### Computed lattice parameter a and density for crystals of space group R32 that contain gold

The table lists the lattice parameter a and density of 6 crystals of space group R32 that contain gold, calculated with PBEsol in Quantum ESPRESSO. No calculation is needed for the mean atomic mass, which follows from the composition given by the formula.

```
crystal,mean atomic mass (u),a (Å),density (g/cm³)
ZnAu5,175,4.94,17.61
GaAu5,176,4.99,17.38
Au5Sn,184,5.06,17.14
Au10SbAs,181,5.10,16.98
Au5Sb,184,5.19,16.94
Mg5Au,53,5.30,4.46
```

No crystal in the table exceeds the lattice parameter a of Mg5Au (5.30 Å), and none falls below that of ZnAu5 (4.94 Å). Sorting the crystals by lattice parameter a gives exactly the reverse of the order obtained by sorting them by density.